Crystals of four elements: calculated transverse speed of sound, maximum zone-centre phonon frequency without LO shift and Poisson's ratio

For 12 crystals of four elements, the table gives the transverse speed of sound, maximum zone-centre phonon frequency without LO shift and Poisson's ratio as we calculate them with PET-OMat-S+D3(BJ), using UPET 0.3.1.

| crystal | transverse speed of sound (km/s) | max. phonon at Γ, no LO shift (cm⁻¹) | Poisson's ratio |
|---|---|---|---|
| GaSb3Te5Se (Pm) | 1.451 | 176.3 | 0.3192 |
| Zn2Hg3Te4Se (Cm) | 1.502 | 185.7 | 0.3374 |
| Ga2In2Sb3As (Cm) | 2.078 | 229.0 | 0.2867 |
| GaInBiAs (R3m) | 1.872 | 234.6 | 0.2904 |
| Cd2HgTe2S (Imm2) | 1.393 | 237.1 | 0.3748 |
| Ga2In4As3P3 (Cm) | 2.502 | 331.9 | 0.2832 |
| MgCd5SeS5 (Cm) | 1.876 | 347.5 | 0.3721 |
| YGa2InN4 (I-4) | 2.917 | 614.7 | 0.3394 |
| AlInAsN3 (P2_1) | 3.203 | 789.3 | 0.3064 |
| K3Cr2CuO8 (P-3m1) | 2.565 | 952.5 | 0.3053 |
| Ga2B3PN4 (Imm2) | 5.803 | 971.9 | 0.2102 |
| GaBAsN (Amm2) | 2.514 | 1347.3 | 0.3606 |

In most cases, a higher transverse speed of sound goes with a higher maximum zone-centre phonon frequency without LO shift. AlInAsN3 and GaBAsN go against this tendency. The transverse speed of sound of AlInAsN3 is higher (3.203 km/s against 2.514 km/s), yet its maximum zone-centre phonon frequency without LO shift is lower (789.3 cm⁻¹ against 1347.3 cm⁻¹). Ga2In4As3P3 and GaBAsN have nearly the same transverse speed of sound (2.502 km/s and 2.514 km/s), but clearly different values of maximum zone-centre phonon frequency without LO shift: 331.9 cm⁻¹ and 1347.3 cm⁻¹. The 4 crystals that contain nitrogen have a mean transverse speed of sound of 3.609 km/s, the others one of 1.905 km/s. The transverse speed of sound ranges from 1.393 km/s for Cd2HgTe2S to 5.803 km/s for Ga2B3PN4.